Overview of mean nearest-neighbour distance and surface energy in films that contain lithium

For this table we calculated the mean nearest-neighbour distance and surface energy of 8 films that contain lithium, using rigid-ion Morse as implemented in LAMMPS.

| crystal | crystal structure | film | mean nearest-neighbour distance (Å) | surface energy (J/m²) |
|---|---|---|---|---|
| LiAlO2(11-20) | R-3m | 14.0 Å | 1.89 | 2.645 |
| Li2SiO3(110) | Cmc2_1 | 13.7 Å | 1.68 | 1.831 |
| CaLi2SiO4(100) | I-42m | 5.0 Å | 1.77 | 1.192 |
| CaLi2GeO4(100) | I-42m | 7.7 Å | 1.85 | 1.181 |
| Li5AlO4(010) | Pmmn | 9.6 Å | 1.83 | 1.025 |
| Li2SnO3(100) | Cmc2_1 | 10.1 Å | 1.92 | 0.695 |
| Li2O(111) | antifluorite | 7.9 Å | 1.99 | 0.650 |
| LiCuO(110) | I4/mmm | 12.0 Å | 1.90 | 0.316 |

As a rule of thumb for this set, the higher the surface energy, the smaller the mean nearest-neighbour distance, with some exceptions. The trend does not hold for LiAlO2(11-20) and CaLi2SiO4(100). LiAlO2(11-20) has a higher surface energy than CaLi2SiO4(100) (2.645 J/m² and 1.192 J/m²). Its mean nearest-neighbour distance of 1.89 Å is still larger than the 1.77 Å of CaLi2SiO4(100). Of all entries, Li2SiO3(110) has the smallest mean nearest-neighbour distance and Li2O(111) the largest, at 1.68 Å and 1.99 Å respectively.